# Density of states near the Fermi level, net spin moment per atom and degree of spin polarisation near the Fermi level calculated for crystals that contain ruthenium

The following table contains calculated values of density of states near the Fermi level, net spin moment per atom and degree of spin polarisation near the Fermi level for 7 crystals that contain ruthenium. The calculations were carried out in VASP 6.6.1 with AM05. The structures were not relaxed in these calculations. They had already been relaxed with PBEsol. The column of mean atomic mass was not produced by the calculations. It is simply worked out from the formula.

| crystal | structure | DOS within 0.2 eV of the Fermi level (states/eV per atom) | net moment per atom (μB) | mean atomic mass (u) | degree of spin polarisation (%) |
|---|---|---|---|---|---|
| Sr2TiRuO6 | I4/m | 0.35 | 0.187 | 42.0 | 27 |
| Ba2SrRuO6 | R-3 | 0.57 | 0.198 | 55.9 | 86 |
| HfRuPb2O6 | I4mm | 0.33 | 0.202 | 79.0 | 71 |
| Ba2SrRuSe6 | R-3 | 0.87 | 0.212 | 93.7 | 14 |
| Ba2SrRuS6 | R-3 | 1.01 | 0.264 | 65.6 | 14 |
| CoRu | Pm | 1.36 | 0.422 | 80.0 | 10 |
| CoNiRu2 | P3m1 | 1.21 | 0.444 | 79.9 | 19 |

The largest net spin moment per atom in the table is found for CoNiRu2 (0.444 μB), and the smallest net spin moment per atom for Sr2TiRuO6 (0.187 μB). As a rule, crystals with a larger net spin moment per atom are seen to have a higher density of states near the Fermi level as well, although there are exceptions. The trend does not hold everywhere. Compared with Sr2TiRuO6, HfRuPb2O6 has a larger net spin moment per atom (0.202 μB against 0.187 μB), but its density of states near the Fermi level is lower (0.33 states/eV per atom against 0.35 states/eV per atom). For the 4 crystals that contain strontium, the net spin moment per atom averages 0.215 μB. The remaining crystals average 0.356 μB. Calculations of this kind do not show whether all of these crystals can be made. Some of them exist only on paper.